Comparing effective electron mass, formation energy and minimum direct gap in crystals that contain strontium

This table collects calculated values for 15 crystals that contain strontium. The properties shown are effective electron mass, formation energy and minimum direct gap, and every value comes from r2SCAN calculations in VASP.

```
crystal	structure	electron mass (mₑ)	formation energy (eV/atom)	minimum direct gap (eV)
SrCa2S3	P-3m1	0.420	-2.45	3.51
SrZrO3	Pnma	0.692	-3.64	4.28
SrSc2HfO6	P4/mmm	0.694	-3.14	2.04
SrSO3	P2_1/m	1.018	-2.41	4.99
SrCa2SbN	P4/mmm	0.200	-1.23	0.55
Sr2CaO3	P-3m1	0.529	-3.07	4.00
SrCaHf2O6	P4/mmm	0.497	-3.65	4.66
BaSrSi	half-Heusler	1.143	-0.42	0.35
Sr2SiO4	I4/mmm	0.541	-3.10	5.14
BaSrHf2O6	I-42m	0.601	-3.74	4.46
SrAg2Se2	P-3m1	0.133	-1.03	0.97
BaSrHfTiO6	Pmmm	0.708	-3.59	2.90
BaSrZrTiO6	F-43m	0.649	-3.55	2.86
SrGa2Te4	Cccm	0.250	-0.89	0.87
SrTiGaIr	F-43m	0.941	-0.18	1.06
```

Of all the crystals in the table, SrTiGaIr has the highest formation energy, at −0.18 eV/atom, and BaSrHf2O6 has the lowest formation energy, at −3.74 eV/atom. There is a tendency in the table: where the formation energy is higher, the minimum direct gap is usually smaller. It is a tendency, not a strict law, so some crystals may not follow it. SrSO3 does not follow this pattern. Its formation energy of −2.41 eV/atom is higher than the −3.59 eV/atom of BaSrHfTiO6, yet its minimum direct gap, 4.99 eV, is larger than that of BaSrHfTiO6 (2.90 eV). We find another exception in Sr2SiO4 and SrZrO3. Although the formation energy is higher for Sr2SiO4 (−3.10 eV/atom) than for SrZrO3 (−3.64 eV/atom), the minimum direct gap of Sr2SiO4, 5.14 eV, is larger than that of SrZrO3, which is 4.28 eV. Looking only at the formation energy, we could hardly tell SrSc2HfO6 (−3.14 eV/atom) from Sr2SiO4 (−3.10 eV/atom). Their minimum direct gap, however, is clearly different, with 2.04 eV for SrSc2HfO6 and 5.14 eV for Sr2SiO4.